## Volume per atom and density: results for crystals that contain carbon

This table holds volume per atom and density for 12 crystals that contain carbon. The calculations used PBEsol+D4 as implemented in VASP 6.6.1.

```
crystal,volume per atom (Å³),density (g/cm³)
HfC (rock salt),12.11,13.1
CO2 (I-42d),7.54,3.2
GeCN2 (R-3m),12.92,3.6
MgAl2C2 (P-3m1),11.22,3.0
TiC (rock salt),9.80,5.1
Sc2C (antifluorite),14.29,3.9
CS2 (Cmce),23.40,1.8
ZrC (rock salt),12.63,6.8
SiC (P6_3mc),10.23,3.3
WC (rock salt),10.18,16.0
SiC (wurtzite),10.24,3.3
WC (Cmmm),11.18,14.5
```

The volume per atom is largest for CS2, with 23.40 Å³, and smallest for CO2, with 7.54 Å³. Sorted by density, the crystals show no clear pattern in volume per atom. To get the density in g/cm³, take the mean atomic mass in u, divide by the volume per atom in Å³, and multiply by 1.6605.